## Computed density of states near the Fermi level, band gap and mean nearest-neighbour distance for a set of crystals that contain selenium

This table contains calculated density of states near the Fermi level, band gap and mean nearest-neighbour distance for 14 crystals that contain selenium. Method: TPSS. Code: VASP. Mean atomic masses are derived from the formulas, not from the calculations.

```
crystal,structure,DOS within 0.2 eV of the Fermi level (states/eV per atom),band gap (eV),mean atomic mass (u),mean nearest-neighbour distance (Å)
TbSe,rock salt,3.67,0.00,119,2.9100
Ba2AlOsSe6,Fm-3m,1.03,0.00,97,2.7158
ZrSe,rock salt,0.78,0.00,85,2.7384
WSe3,ReO3 type,0.72,0.00,105,2.4665
Ni2SeS,R-3m,0.65,0.00,57,2.3756
NiSe,NiAs type,0.63,0.00,69,2.4908
LaSe,rock salt,0.60,0.00,109,3.0472
YSe,rock salt,0.50,0.00,84,2.8794
Hg2SeS,R-3m,0.46,0.00,128,2.8148
Sr2PdSe3,Immm,0.44,0.00,86,2.7016
GaAuTeSe,P4mm,0.37,0.00,118,2.7077
Cu3PSe4,P-43m,0.36,0.00,67,2.3764
AlAuTeSe,P4mm,0.24,0.00,108,2.6710
Bi2AsSeCl,I-4m2,0.09,0.00,121,3.0042
```

LaSe has the largest mean nearest-neighbour distance in the table, 3.0472 Å. The smallest is that of Ni2SeS, 2.3756 Å. The table shows a broad positive relation between mean nearest-neighbour distance and mean atomic mass: a larger mean nearest-neighbour distance usually accompanies a higher mean atomic mass.

The trend does not hold for YSe relative to AlAuTeSe: mean nearest-neighbour distance 2.8794 Å against 2.6710 Å, mean atomic mass 84 u against 108 u. The crystal with the larger mean nearest-neighbour distance thus has the lower mean atomic mass. WSe3 (mean nearest-neighbour distance 2.4665 Å) and NiSe (mean nearest-neighbour distance 2.4908 Å) are nearly equal in mean nearest-neighbour distance but not in mean atomic mass, which is 105 u for WSe3 and 69 u for NiSe.